The table holds calculated density and minimum direct gap for 9 crystals that contain titanium. All runs used PBEsol in the unnamed plane-wave code.

| crystal | structure | density (g/cm³) | minimum direct gap (eV) |
|---|---|---|---|
| Zr3Ti2Pb5O15 | Cm | 8.03 | 2.68 |
| Sr2TiPbO6 | I4/m | 6.66 | 1.77 |
| TiCd2SiO6 | Fm-3m | 6.51 | 0.53 |
| Ba2ZrTiO6 | Amm2 | 6.13 | 3.07 |
| Ti2SiSnO8 | Cmm2 | 5.06 | 1.64 |
| SrTiAl2O6 | P4/mmm | 4.85 | 0.90 |
| SrCaTi2O6 | I-42m | 4.65 | 2.25 |
| Mg2ZrTiO6 | P4/mcc | 4.15 | 2.49 |
| Na4TiP2O9 | Cmme | 2.77 | 2.96 |

The largest minimum direct gap in the table belongs to Ba2ZrTiO6, at 3.07 eV, and the smallest to TiCd2SiO6, at 0.53 eV. The minimum direct gap does not follow the density in any clear way here. Mean minimum direct gap: 2.75 eV for the 3 crystals that contain zirconium, 1.68 eV for all others.